# The mean nearest-neighbour distance and band gap of crystals that contain oxygen

We calculated the mean nearest-neighbour distance and band gap of 9 crystals that contain oxygen with revPBE in SIESTA, and the results are listed below.

| crystal | structure | mean nearest-neighbour distance (Å) | band gap (eV) |
|---|---|---|---|
| MnCd3O4 | P4/mmm | 2.37 | 0.00 |
| HfTaPb2O6 | P4/mmm | 2.22 | 0.00 |
| Sr3Hf2NbO9 | P-3m1 | 2.23 | 0.00 |
| InCu3O2 | Pmma | 1.98 | 0.00 |
| CaMnO3 | Pnma | 2.01 | 0.48 |
| Li2TiWO6 | P4/m | 2.01 | 1.49 |
| Ba2ZrTiO6 | Fm-3m | 2.21 | 2.23 |
| NbAlO4 | C2/m | 1.88 | 3.47 |
| CsClO4 | F-43m | 1.83 | 5.25 |

As a rule of thumb, the mean nearest-neighbour distance tends to be smaller where the band gap is larger. There are exceptions. Not all crystals follow this pattern. The band gap is larger for Ba2ZrTiO6 (2.23 eV) than for InCu3O2 (0.00 eV), whereas the mean nearest-neighbour distance of Ba2ZrTiO6 (2.21 Å) is larger than that of InCu3O2 (1.98 Å).